The table below lists the distance to the site's neighbours and change in volume per atom of 15 point defects in crystals that contain cadmium, as they were calculated with PBE in VASP.

```
crystal       crystal structure                      defect  mean distance to neighbours (Å)  change in volume (%)
CdSiN2                      R3m   S-doped, cell of 28 atoms                           2.1056                 4.777
CdS                    wurtzite                      25% Br                           2.9554                 9.606
Zn2Cd3Hg2Te7                R3m                    14.3% Sb                           2.8552                -0.735
Li2ZnCdP2                 P-4m2                      25% Pb                           2.7941                17.237
VCdAgO4                    Pnma  Cu-doped, cell of 28 atoms                           2.1873                -1.475
Cd3TeSe2                   P3m1  Sb-doped, cell of 24 atoms                           2.8011                -0.265
ZnCdSeS                    P3m1                      25% In                           2.6569                 5.499
MgZn2CdO4                  Amm2                    12.5% Fe                           1.9639                 0.205
ZnCdSnO4                   Pmma  Sb-doped, cell of 28 atoms                           2.0852                 1.093
MgCd3                  P6_3/mmc  In-doped, cell of 24 atoms                           3.1739                 1.069
Cd2SeS                     R-3m                      25% Br                           2.9612                 1.991
CdHg2S3                    P3m1  Li-doped, cell of 24 atoms                           2.4597                -2.359
Cd4HgTe5                    R3m  Ga-doped, cell of 30 atoms                           2.7999                 0.006
Cd3Hg2Te5                   R3m  In-doped, cell of 30 atoms                           2.9239                 1.007
CdCO3                      R-3c                      25% Ga                           2.2534                -1.870
```

Across these crystals, the distance to the site's neighbours did not follow the change in volume per atom in any recognisable way. The change in volume per atom ranged from -2.359 % for Li-doped CdHg2S3 to 17.237 % for Li2ZnCdP2 with 25% Pb.